Calculated outward shift of the neighbours, maximum shift of a host atom and maximum atomic spin moment of point defects in crystals that contain manganese

Calculations with PBEsol in GPAW gave the outward shift of the neighbours, maximum shift of a host atom and maximum atomic spin moment of 10 point defects in crystals that contain manganese, which are collected in the table below.

<table>
<tr><th>crystal</th><th>crystal structure</th><th>defect</th><th>mean outward shift of neighbours (Å)</th><th>max. shift of a host atom (Å)</th><th>max. spin moment of an atom (μB)</th></tr>
<tr><td>MnZnSe2</td><td>R3m</td><td>Se vacancy (next to 3 Mn and 1 Zn), cell of 27 atoms</td><td>-0.497</td><td>0.803</td><td>4.22</td></tr>
<tr><td>NaMnAs</td><td>P4/nmm</td><td>Na-on-As antisite, cell of 24 atoms</td><td>-0.069</td><td>0.346</td><td>3.34</td></tr>
<tr><td>Na2MnCl4</td><td>Pbam</td><td>Na vacancy, cell of 27 atoms</td><td>0.073</td><td>0.343</td><td>4.17</td></tr>
<tr><td>Mn3NiF8</td><td>P2/m</td><td>Mn vacancy (site 2 of 2), cell of 23 atoms</td><td>0.198</td><td>0.312</td><td>4.21</td></tr>
<tr><td>CsKMnH6</td><td>F-43m</td><td>H vacancy, cell of 35 atoms</td><td>0.197</td><td>0.271</td><td>3.42</td></tr>
<tr><td>MnBi2Te4</td><td>–</td><td>Mn vacancy, sheet, cell of 27 atoms</td><td>0.027</td><td>0.240</td><td>3.79</td></tr>
<tr><td>MnBiS2Cl</td><td>C2/m</td><td>Bi-on-Mn antisite (next to 4 Cl and 2 S), cell of 30 atoms</td><td>0.186</td><td>0.206</td><td>4.20</td></tr>
<tr><td>MnP2O6</td><td>P-31m</td><td>O vacancy, cell of 26 atoms</td><td>-0.075</td><td>0.173</td><td>4.41</td></tr>
<tr><td>MnSe2</td><td>Pa-3</td><td>Mn vacancy, cell of 23 atoms</td><td>0.061</td><td>0.065</td><td>1.38</td></tr>
<tr><td>MnFe3F8</td><td>Cmmm</td><td>Mn-on-Fe antisite (site 1 of 2), cell of 24 atoms</td><td>0.038</td><td>0.053</td><td>4.46</td></tr>
</table>

Of the crystals in the table, the Mn-on-Fe antisite in MnFe3F8 had the largest maximum atomic spin moment, at 4.46 μB, and the Mn vacancy in MnSe2 the smallest, at 1.38 μB. Knowing the outward shift of the neighbours of a crystal in this table gave little indication of its maximum atomic spin moment.